The density and volume per atom shown here for 11 crystals that contain germanium are calculated values. The unnamed code was used, with PBE as the method. Mean atomic masses are taken from the formulas and are not results of the calculations.

```
crystal,mean atomic mass (u),density (g/cm³),volume per atom (Å³)
Zn3GeN (Pm-3m),57,6.4,14.70
Rb2GeBr6 (P-3m1),80,3.6,37.06
Mg2GeN3 (Imm2),27,3.6,12.54
PdGe3F4 (Pm-3m),50,5.2,15.96
Si3Ge2 (P6_3/mmc),46,4.5,16.87
Sr2ZrGeO6 (Fm-3m),44,5.6,12.79
Ge4S (P-6m2),65,4.2,25.48
GeN (rock salt),43,6.4,11.31
Tl2Cu2GeTe (P-3m1),123,7.8,26.28
TaGe2 (fluorite),109,8.8,20.60
GeI (R-3m),100,5.6,29.46
```

A tendency can be seen for the volume per atom to be larger in crystals whose mean atomic mass is higher. This does not hold for every pair. Zn3GeN has a higher mean atomic mass than Si3Ge2 (57 u against 46 u), but a smaller volume per atom (14.70 Å³ against 16.87 Å³). Among the listed crystals, 3 contain nitrogen. Their mean volume per atom is 12.85 Å³, against 23.06 Å³ for the others.